Computed mean nearest-neighbour distance, band gap and energy above the bulk of selected sheets that contain indium

The table lists the mean nearest-neighbour distance, band gap and energy above the bulk of 8 sheets that contain indium, calculated with vdW-DF-cx in SIESTA 5.4.2.

```
crystal            form  mean nearest-neighbour distance (Å)  band gap (eV)  energy above the bulk (J/m²)
MgIn2Se4   single layer                                 2.60          0.794                         0.288
InSe       single layer                                 2.67          1.704                         0.297
In2BiSb        2 layers                                 3.03          0.000                         0.796
In2Te3         2 layers                                 2.95          0.000                         0.429
InTe       single layer                                 2.83          1.662                         0.286
GaInSe2        3 layers                                 2.59          0.823                         0.250
In4TeSeS2  single layer                                 2.61          1.458                         0.290
Zn2In2S5   single layer                                 2.42          0.000                         0.898
```

The table reveals no consistent connection between mean nearest-neighbour distance and energy above the bulk. Among the entries, the largest mean nearest-neighbour distance belongs to In2BiSb, at 3.03 Å, and the smallest to Zn2In2S5, at 2.42 Å.